Films with (100) faces, with calculated minimum direct gap, mean nearest-neighbour distance, electron affinity and ionisation energy

The table lists 9 films with (100) faces with their minimum direct gap, mean nearest-neighbour distance, electron affinity and ionisation energy. All values were calculated with PBEsol in VASP.

| crystal | crystal structure | film | minimum direct gap (eV) | mean nearest-neighbour distance (Å) | electron affinity (eV) | ionisation energy (eV) |
|---|---|---|---|---|---|---|
| KCuS2(100) | Cmcm | 8.1 Å | 0.4 | 2.399 | 4.4 | 4.7 |
| Ga2InAs2P(100) | Imm2 | 8.1 Å | 1.2 | 2.425 | 4.0 | 5.0 |
| Ga3As2N(100) | Imm2 | 7.5 Å | 1.3 | 2.085 | 4.0 | 5.3 |
| CsAuO(100) | Cmcm | 5.8 Å | 1.5 | 2.268 | 1.3 | 2.7 |
| Ag3PS4(100) | Pmn2_1 | 15.1 Å | 1.6 | 2.209 | 4.0 | 5.6 |
| LiGaO2(100) | Pna2_1 | 8.1 Å | 2.0 | 1.807 | 3.8 | 5.8 |
| Al2Ga2P2NCl3(100) | – | 10 Å, N at the surface | 2.1 | 2.064 | 4.4 | 6.5 |
| Mg2SiSnO6(100) | – | 10 Å, Sn at the surface | 2.3 | 1.863 | 4.1 | 6.4 |
| Zn3Te2Se(100) | Imm2 | 4.2 Å | 2.4 | 2.442 | 3.1 | 5.5 |

Among these crystals, the ionisation energy is highest for Al2Ga2P2NCl3(100) (6.5 eV). It is lowest for CsAuO(100) (2.7 eV). In most cases, the crystal with the larger minimum direct gap also has the higher ionisation energy. Some pairs break this pattern. CsAuO(100) and Ga2InAs2P(100) form an exception. The minimum direct gap of CsAuO(100) is 1.5 eV, against 1.2 eV for Ga2InAs2P(100). The ionisation energy of CsAuO(100) is 2.7 eV, which is lower than the 5.0 eV of Ga2InAs2P(100). Zn3Te2Se(100) is a further exception. Its minimum direct gap is larger than that of LiGaO2(100), at 2.4 eV against 2.0 eV. Its ionisation energy is nevertheless lower, at 5.5 eV against 5.8 eV.